The mean nearest-neighbour distance and band gap of single layers from calculation

The following table gives 14 single layers together with their mean nearest-neighbour distance and band gap, as obtained from r2SCAN+D3(BJ) calculations run in VASP.

| crystal | mean nearest-neighbour distance (Å) | band gap (eV) |
|---|---|---|
| TaSnS4 | 2.488 | 0.00 |
| BeCl2 | 2.254 | 6.57 |
| HfSnTe2Se2 | 2.737 | 0.00 |
| AlTe | 2.604 | 2.16 |
| GaTe | 2.546 | 1.83 |
| ZrSn3Se8 | 2.710 | 0.55 |
| CdPbTe2 | 2.881 | 1.24 |
| In2O | 2.418 | 0.00 |
| Sn3Se2S2O2 | 2.330 | 2.00 |
| HfSn3S8 | 2.556 | 1.19 |
| HfTe5 | 2.884 | 0.00 |
| ScTaS6 | 2.283 | 0.00 |
| HfSnSe4 | 2.680 | 0.00 |
| InTe | 2.815 | 1.95 |

The mean nearest-neighbour distance and the band gap seem to vary independently in this set of crystals, with no clear pattern linking them. HfTe5 stands out with the largest mean nearest-neighbour distance in the table (2.884 Å), while the smallest mean nearest-neighbour distance belongs to BeCl2 (2.254 Å).